Effective electron mass and lattice parameter c calculated for crystals of space group I-4m2 that contain chlorine

The table below lists the effective electron mass and lattice parameter c of 6 crystals of space group I-4m2 that contain chlorine, all calculated with PBEsol in VASP 6.6.1.

| crystal | electron mass (mₑ) | c (Å) |
|---|---|---|
| TiBN2Cl | 1.518 | 8.57 |
| KNaHCl | 0.792 | 11.13 |
| SnBN2Cl | 0.239 | 8.98 |
| Mg4PNCl2 | 0.232 | 11.23 |
| Mg4AsNCl2 | 0.203 | 11.40 |
| Mg4SbNCl2 | 0.174 | 11.90 |

The largest effective electron mass in the table belongs to TiBN2Cl (1.518 mₑ), the smallest to Mg4SbNCl2 (0.174 mₑ). Crystals with a larger effective electron mass tend to have a smaller lattice parameter c, though the rule is not without exceptions. Compare KNaHCl with SnBN2Cl. The effective electron mass is 0.792 mₑ for KNaHCl and 0.239 mₑ for SnBN2Cl, so that of KNaHCl is larger. Even so, the lattice parameter c of KNaHCl, 11.13 Å, is larger than that of SnBN2Cl, 8.98 Å. Along the series Mg4PNCl2 0.232 mₑ, Mg4AsNCl2 0.203 mₑ, Mg4SbNCl2 0.174 mₑ, in which a single element moves down its group, the effective electron mass goes down with every step. Averaged over the 3 crystals that contain magnesium, the effective electron mass comes to 0.203 mₑ, compared with 0.850 mₑ for the rest.